### A table of lattice parameter a, density of states near the Fermi level and formation energy for crystals of space group P3m1

The table lists the lattice parameter a, density of states near the Fermi level and formation energy of 9 crystals of space group P3m1, which I calculated with SOGGA in VASP 6.6.1.

```
crystal    a (Å)  DOS within 0.2 eV of the Fermi level (states/eV per atom)  formation energy (eV/atom)
ZnCuO2     3.177                                                       0.68                      -0.878
Ti2Ta2CN   3.037                                                       0.67                      -0.967
Zr2Ta2CN   3.152                                                       0.61                      -0.908
ZnCuTe2    4.110                                                       0.48                      -0.120
Ta2V2CN    2.990                                                       0.43                      -0.776
Ta2Nb2CN   3.098                                                       0.37                      -0.811
AlGa2AsN2  3.323                                                       0.18                      -0.435
Ga2SbAsN2  3.774                                                       0.15                       0.176
Ga2InAsN2  3.533                                                       0.12                      -0.074
```

The density of states near the Fermi level and the formation energy tend to run against each other: a higher density of states near the Fermi level mostly comes with a lower formation energy. An exception to this tendency: ZnCuTe2 has a density of states near the Fermi level of 0.48 states/eV per atom, above the 0.37 states/eV per atom of Ta2Nb2CN, but its formation energy (-0.120 eV/atom) is higher than that of Ta2Nb2CN (-0.811 eV/atom). At the top of the range in formation energy is Ga2SbAsN2 with 0.176 eV/atom, at the bottom Ti2Ta2CN with -0.967 eV/atom. The 3 crystals that contain gallium have a mean formation energy of -0.111 eV/atom, the others one of -0.743 eV/atom.